**Table of ionisation energy, band gap and electron affinity for sheets that contain tin**

The ionisation energy, band gap and electron affinity shown here for 10 sheets that contain tin come from r2SCAN calculations run in VASP. For the structures, we relied on a prior relaxation with rev-vdW-DF2.

| crystal | form | ionisation energy (eV) | band gap (eV) | electron affinity (eV) |
|---|---|---|---|---|
| GeSnSb4Te8 | single layer | 4.8 | 0.692 | 4.12 |
| SnSb2Te4 | single layer | 5.0 | 0.828 | 4.16 |
| SnSe | 2 layers | 4.5 | 1.066 | 3.46 |
| PtSnP2Se6 | single layer | 5.6 | 1.114 | 4.48 |
| Sn2SeS | single layer | 4.6 | 1.455 | 3.16 |
| GeSnS3 | 2 layers | 5.7 | 1.773 | 3.93 |
| CdSnP2S6 | 2 layers | 5.8 | 1.902 | 3.87 |
| SnO | 2 layers | 5.5 | 2.421 | 3.05 |
| HfSnO3 | 2 layers | 5.3 | 2.909 | 2.36 |
| SnPbO2 | single layer | 4.9 | 2.966 | 1.94 |

The electron affinity and the band gap mostly move in opposite directions, so a larger electron affinity usually means a smaller band gap. PtSnP2Se6 doesn't follow this tendency: its electron affinity is larger than that of GeSnSb4Te8 (4.48 eV against 4.12 eV), yet its band gap is larger (1.114 eV against 0.692 eV).